### Calculated effective electron mass, volume per atom and formation energy of crystals that contain oxygen

The table reports effective electron mass, volume per atom and formation energy for 11 crystals that contain oxygen. These values were not measured but calculated, with PBE in VASP.

| crystal | structure | electron mass (mₑ) | volume per atom (Å³) | formation energy (eV/atom) |
|---|---|---|---|---|
| InFe2BiO6 | R3 | 1.35 | 12.194 | -1.2831 |
| KLiSO | P3m1 | 0.84 | 21.218 | -1.0214 |
| TiSnPb2O6 | Fm-3m | 0.30 | 13.258 | -1.8325 |
| Ti2AlGa3O9 | P-3m1 | 0.73 | 12.272 | -1.9707 |
| ZnSn2O5 | Cmcm | 0.20 | 13.657 | -1.5279 |
| Si2GeSnO8 | Pm | 0.30 | 9.539 | -2.0194 |
| AlGa2InO6 | R3 | 0.23 | 10.425 | -2.0097 |
| Zn2Al2GaInO8 | Pm | 0.25 | 11.051 | -2.0705 |
| ZnSn2PbO4 | I4mm | 0.49 | 18.174 | -1.2519 |
| Ta2AgHO6 | R3 | 1.32 | 12.925 | -1.8859 |
| BaHfAl2O6 | R3 | 0.43 | 11.557 | -2.9671 |

Crystals with a larger volume per atom tend to have a higher formation energy as well. An exception to this tendency is provided by TiSnPb2O6 and InFe2BiO6: TiSnPb2O6 has the larger volume per atom of the two (13.258 Å³ against 12.194 Å³), yet its formation energy (-1.8325 eV/atom) is lower than that of InFe2BiO6 (-1.2831 eV/atom). The tendency is also broken by BaHfAl2O6 and Si2GeSnO8. The volume per atom of BaHfAl2O6 (11.557 Å³) is larger than that of Si2GeSnO8 (9.539 Å³), but the formation energy of BaHfAl2O6 (-2.9671 eV/atom) is lower than the -2.0194 eV/atom reported for Si2GeSnO8. Whether all of these crystals can be made is not shown by calculations of this kind, and several exist only on paper.